For 14 crystals of the CsCl type, the density, density of states near the Fermi level and lattice parameter a were calculated with revTPSS. The calculations were run in VASP, and the results are collected in the table below. Mean atomic masses are taken from the formula of each crystal.

| crystal | density (g/cm³) | DOS within 0.2 eV of the Fermi level (states/eV per atom) | a (Å) | mean atomic mass (u) |
|---|---|---|---|---|
| TlBi | 11.6 | 0.6 | 3.90 | 206.68 |
| HfOs | 18.3 | 0.1 | 3.22 | 184.36 |
| ZrOs | 13.6 | 0.2 | 3.25 | 140.73 |
| HfRu | 14.0 | 0.2 | 3.21 | 139.78 |
| LaCd | 7.2 | 1.3 | 3.88 | 125.66 |
| TiOs | 13.7 | 0.2 | 3.07 | 119.05 |
| AlIr | 13.6 | 0.3 | 2.99 | 109.60 |
| ZrRh | 9.3 | 0.9 | 3.26 | 97.07 |
| NbRu | 10.3 | 1.5 | 3.15 | 96.99 |
| NbMo | 9.5 | 0.6 | 3.21 | 94.43 |
| GaNi | 9.1 | 0.4 | 2.87 | 64.21 |
| FeCo | 8.6 | 0.6 | 2.81 | 57.39 |
| AlCo | 6.3 | 0.4 | 2.82 | 42.96 |
| AlNi | 6.1 | 0.4 | 2.86 | 42.84 |

In general, the lattice parameter a rises with the mean atomic mass, though not in every case. The tendency does not hold for HfRu and ZrRh: HfRu has the higher mean atomic mass, 139.78 u against 97.07 u, but a smaller lattice parameter a, 3.21 Å against 3.26 Å. HfOs and LaCd form a second exception. HfOs has the higher mean atomic mass of the two, at 184.36 u against 125.66 u. Its lattice parameter a, however, is smaller than that of LaCd, at 3.22 Å against 3.88 Å. The series TiOs 3.07 Å, ZrOs 3.25 Å, HfOs 3.22 Å shows no steady trend in the lattice parameter a as one element moves down its group. Among the 3 entries that contain aluminium, the mean lattice parameter a is 2.89 Å. Among the other entries, it is 3.26 Å. The lattice parameter a ranges from 2.81 Å for FeCo to 3.90 Å for TlBi.